For 9 crystals of space group P-3m1, the table gives the density, minimum optical phonon frequency and electronic permittivity that the unnamed code yields at the PBEsol level.

| crystal | density (g/cm³) | min. optical phonon at Γ (cm⁻¹) | electronic relative permittivity |
|---|---|---|---|
| As2O3 | 5.745 | −226 | 11.15 |
| MgBe2P2 | 2.461 | 161 | 9.77 |
| SrCa2As2 | 3.559 | 97 | 7.48 |
| Cs2PdC2 | 4.653 | 26 | 5.39 |
| Sr2MgS3 | 3.511 | 91 | 5.23 |
| MgBe2N2 | 3.084 | 323 | 4.71 |
| Ca2ZnO3 | 4.431 | 88 | 4.32 |
| Cs5RbF6 | 4.662 | 26 | 2.38 |
| SrMg2F6 | 3.846 | 32 | 2.26 |

The minimum optical phonon frequency ranges from −226 cm⁻¹ for As2O3 to 323 cm⁻¹ for MgBe2N2. Where the density is higher, the minimum optical phonon frequency is usually lower. SrCa2As2 and Sr2MgS3 run against this tendency: SrCa2As2 has the higher density of the two (3.559 g/cm³ against 3.511 g/cm³), yet its minimum optical phonon frequency, 97 cm⁻¹, is higher than that of Sr2MgS3, 91 cm⁻¹.

We report imaginary phonon frequencies as negative values in the table. Any such value means that the structure is not stable in this form.